Each row of the table belongs to one of 8 point defects in crystals that contain titanium and shows its substitution energy, change in volume per atom and distance to the site's neighbours, as UPET calculates them with PET-OMat-S.

| crystal | crystal structure | defect | substitution energy (eV) | change in volume (%) | mean distance to neighbours (Å) |
|---|---|---|---|---|---|
| Ti2VN3 | I4/mmm | Fe-doped, cell of 30 atoms | 2.01 | 0.397 | 2.1386 |
| TiNb2MoN4 | P-3m1 | Mn-doped, cell of 32 atoms | 2.35 | -1.183 | 2.1050 |
| ZrHfTiN3 | P3m1 | Na-doped, cell of 24 atoms | 2.12 | -0.208 | 2.3354 |
| TiNbCo4 | F-43m | V-doped, cell of 24 atoms | 0.41 | -1.041 | 2.7593 |
| TiS | WC type | Hf-doped, cell of 36 atoms | 0.09 | 0.913 | 2.5284 |
| Ti3In | P6_3/mmc | Sn-doped, cell of 24 atoms | -0.68 | -0.141 | 2.9522 |
| TiPt3 | Cu3Au type | Fe-doped, cell of 32 atoms | 0.58 | -0.950 | 2.7329 |
| TiAg | P4/nmm | Au-doped, cell of 32 atoms | -0.63 | -0.048 | 2.9400 |

- Of all entries, Mn-doped TiNb2MoN4 has the highest substitution energy, at 2.35 eV, and Sn-doped Ti3In the lowest substitution energy, at -0.68 eV.
- Crystals with a larger distance to the site's neighbours mostly have a lower substitution energy.
- Na-doped ZrHfTiN3 runs against this tendency: its distance to the site's neighbours is larger than that of Fe-doped Ti2VN3 (2.3354 Å against 2.1386 Å), yet its substitution energy is higher (2.12 eV against 2.01 eV).
- On average, the substitution energy is 2.16 eV for the 3 crystals that contain nitrogen and -0.05 eV for the rest.

All defects here carry no charge, and their energies assume that atoms are exchanged with the pure elements.